For 8 crystals that contain sulfur, we calculated the band gaps with PBE+D2 in Quantum ESPRESSO, and the results are collected below. The crystal structures were relaxed beforehand with rev-vdW-DF2. The mean atomic mass was worked out from the formula of each crystal, not from the calculations. Calculations with PBE+D2 generally underestimate band gaps compared with measurement.

| crystal | mean atomic mass (u) | band gap (eV) |
|---|---|---|
| MgSnS2 (P4mm) | 52 | 0.71 |
| Mn2AsPS6 (Cm) | 41 | 0.00 |
| NiPS3 (C2/m) | 37 | 0.43 |
| ScGe2SbS5 (P3m1) | 52 | 0.77 |
| Ge4Se3S (Pmm2) | 70 | 0.45 |
| Sn6S (P-31c) | 106 | 0.00 |
| MoS2 (P6_3/mmc) | 53 | 0.87 |
| Ge4TeSe2S (Cm) | 76 | 0.61 |

There is no clear trend linking the mean atomic mass to the band gap in this set.